## Results for crystals of space group P6/mmm that contain oxygen: band gap, volume per atom and density

The band gap, volume per atom and density shown here for 15 crystals of space group P6/mmm that contain oxygen come from PBEsol calculations run in VASP. No calculation is involved in the mean atomic mass, which is taken from the formula.

| crystal | mean atomic mass (u) | band gap (eV) | volume per atom (Å³) | density (g/cm³) |
|---|---|---|---|---|
| KBi4IO6 | 91.5 | 2.0 | 25.27 | 6.01 |
| Lu2O3 | 79.6 | 1.9 | 16.60 | 7.96 |
| Gd2O3 | 72.5 | 1.5 | 19.15 | 6.29 |
| WS2O | 66.0 | 0.0 | 22.60 | 4.85 |
| La2O3 | 65.2 | 1.4 | 22.34 | 4.84 |
| CsW3O9 | 63.7 | 0.0 | 14.05 | 7.53 |
| ReMoO6 | 47.3 | 0.0 | 14.78 | 5.31 |
| WMoO6 | 47.0 | 0.2 | 14.99 | 5.20 |
| KAs4IO6 | 46.8 | 2.4 | 18.49 | 4.20 |
| Y2O3 | 45.2 | 1.8 | 18.16 | 4.13 |
| KAs4BrO6 | 42.9 | 3.0 | 18.02 | 3.95 |
| KAs4ClO6 | 39.2 | 3.3 | 17.82 | 3.65 |
| MoSeO6 | 33.9 | 0.0 | 13.69 | 4.11 |
| KAl4IO6 | 30.8 | 1.6 | 20.11 | 2.54 |
| Sc2O3 | 27.6 | 1.3 | 14.56 | 3.15 |

- The table shows a tendency for a higher density to go along with a higher mean atomic mass.
- Compared with KBi4IO6, CsW3O9 has the higher density (7.53 g/cm³ against 6.01 g/cm³), yet its mean atomic mass, at 63.7 u against 91.5 u, is lower.
- More room per atom explains why KBi4IO6 is less dense than CsW3O9 even with heavier atoms. Its volume per atom is 25.27 Å³, compared with 14.05 Å³ for CsW3O9, and density is mean atomic mass divided by volume per atom.
- Density rises at each step along KAs4ClO6 3.65 g/cm³, KAs4BrO6 3.95 g/cm³, KAs4IO6 4.20 g/cm³, where one element moves down its group.